# Maximum atomic spin moment and band gap on the k-point mesh of crystals of space group R-3m that contain oxygen

Listed below are the maximum atomic spin moment and band gap on the k-point mesh of 10 crystals of space group R-3m that contain oxygen, as calculated with r2SCAN in VASP 6.6.1. These calculations start from structures that had already been relaxed with PBE+U. A gap below 0.1 eV counts as zero. The column for mean atomic mass comes straight from the formula of each crystal, not from the calculations.

| crystal | max. spin moment of an atom (μB) | gap on the k-point mesh (eV) | mean atomic mass (u) |
|---|---|---|---|
| MnRe6Pb2O18 | 4.69 | 0.0 | 69.4 |
| Cr3Ag2SbO8 | 2.95 | 0.9 | 44.4 |
| Na4Ti3NiO8 | 1.65 | 0.0 | 26.4 |
| Mn3Ag2BiO8 | 3.33 | 0.0 | 51.3 |
| Li4AlNi3O8 | 1.00 | 0.0 | 22.4 |
| SrV3CoO8 | 2.63 | 0.3 | 32.9 |
| Rb2VB2O6 | 1.04 | 0.7 | 30.9 |
| SrV3NiO8 | 1.62 | 0.0 | 32.9 |
| Li2V3SbO8 | 1.83 | 0.7 | 29.7 |
| Na3MnCo3O8 | 2.92 | 1.6 | 28.6 |

At the top end of the maximum atomic spin moment range stands MnRe6Pb2O18 with 4.69 μB. The bottom end is Li4AlNi3O8 with 1.00 μB. A higher mean atomic mass usually goes with a larger maximum atomic spin moment in this table, with some exceptions. Not every pair follows this. SrV3NiO8 has a higher mean atomic mass than Na3MnCo3O8, 32.9 u against 28.6 u, yet its maximum atomic spin moment is smaller: 1.62 μB against 2.92 μB.